**Calculated lattice parameter a, maximum zone-centre phonon frequency without LO shift and formation energy for crystals of space group Fm-3m that contain oxygen**

The table lists lattice parameter a, maximum zone-centre phonon frequency without LO shift and formation energy for 19 crystals of space group Fm-3m that contain oxygen. All values are calculated with MACE-MPA-0 in MACE.

```
crystal     a (Å)  max. phonon at Γ, no LO shift (cm⁻¹)  formation energy (eV/atom)
PaBa2YO6   8.8769                                 737.3                      -3.487
RbPb2IO6   8.8535                                 719.8                      -0.869
SrIrPb2O6  8.5868                                 754.0                      -1.353
KCa2OsO6   8.4929                                 840.8                      -1.731
Sr2RuBiO6  8.4677                                 663.7                      -1.889
SrCa2IrO6  8.4657                                 808.9                      -1.955
Mg2ZrPbO6  8.3110                                 834.9                      -1.784
Ba2ZrTiO6  8.2848                                 736.6                      -3.302
HfTaPb2O6  8.2515                                 682.0                      -2.467
LuTaGe2O6  8.2493                                 871.5                      -2.107
Sr2ZrTiO6  8.1357                                 813.7                      -3.319
ZrTiSn2O6  8.1243                                 789.8                      -2.375
Ba2TiRuO6  8.0912                                 691.0                      -2.569
Ca2ScTaO6  8.0817                                 879.6                      -3.240
NaTa2BiO6  8.0591                                 793.9                      -2.332
Ba2NbAlO6  8.0523                                 731.1                      -3.025
LiOsSn2O6  7.9558                                 731.9                      -1.271
Ti2SnPbO6  7.9147                                 770.3                      -2.387
TiSiPb2O6  7.7321                                 726.2                      -2.218
```

PaBa2YO6 tops the table in lattice parameter a with 8.8769 Å, and TiSiPb2O6 comes last with 7.7321 Å. Formation energy and lattice parameter a show no clear relation in this table. Averaged over the 6 crystals that contain titanium, lattice parameter a is 8.0471 Å. The remaining crystals average 8.3619 Å.